### Crystals of space group P-43m that contain nitrogen: density, volume per atom and band gap

The 10 crystals of space group P-43m that contain nitrogen in the table below were treated with SCAN in VASP, and their calculated density, volume per atom and band gap are listed.

| crystal | density (g/cm³) | volume per atom (Å³) | band gap (eV) |
|---|---|---|---|
| Ga4As3N | 5.53 | 19.425 | 0.0 |
| In4AsN3 | 6.55 | 18.252 | 0.0 |
| ScIn3N4 | 6.06 | 15.258 | 1.4 |
| Ga4SbN3 | 6.08 | 15.106 | 0.0 |
| Sc3InN4 | 4.32 | 14.705 | 2.7 |
| Ga4AsN3 | 5.95 | 13.810 | 0.0 |
| B4P3N | 3.09 | 10.074 | 0.7 |
| ScB3N4 | 3.55 | 7.803 | 3.3 |
| B4PN3 | 3.31 | 7.300 | 2.2 |
| AlB3N4 | 3.45 | 6.952 | 4.1 |

Crystals with a higher density generally have a larger volume per atom as well. Ga4SbN3 and Ga4As3N depart from this pattern: with 6.08 g/cm³ against 5.53 g/cm³, Ga4SbN3 has the higher density, yet its volume per atom of 15.106 Å³ is smaller than the 19.425 Å³ found for Ga4As3N.

The density equals the mean atomic mass divided by the volume per atom. With the mass in u and the volume in Å³, multiplying by 1.6605 gives the density in g/cm³. Ga4As3N shows the largest volume per atom (19.425 Å³) and AlB3N4 the smallest (6.952 Å³).